### Sheets that contain indium compared by energy above the bulk and band gap

For 8 sheets that contain indium, the energy above the bulk and band gap were calculated in SIESTA 5.4.2 at the vdW-DF-cx level and are listed below.

```
crystal            form  energy above the bulk (J/m²)  band gap (eV)
GaInSe2    single layer                         0.251            1.6
InTe       single layer                         0.286            1.7
MgIn2Se4   single layer                         0.288            0.8
In4TeSeS2  single layer                         0.290            1.5
InSe           2 layers                         0.298            1.0
In2Te3     single layer                         0.435            0.0
In2BiSb        2 layers                         0.796            0.0
Zn2In2S5       2 layers                         0.930            0.0
```

Of all entries, Zn2In2S5 has the highest energy above the bulk at 0.930 J/m², while GaInSe2 has the lowest at 0.251 J/m². Band gap and energy above the bulk tend to move in opposite directions here, with some exceptions. One exception: InTe has the larger band gap (1.7 eV against 1.6 eV for GaInSe2), yet its energy above the bulk (0.286 J/m²) is higher than that of GaInSe2 (0.251 J/m²).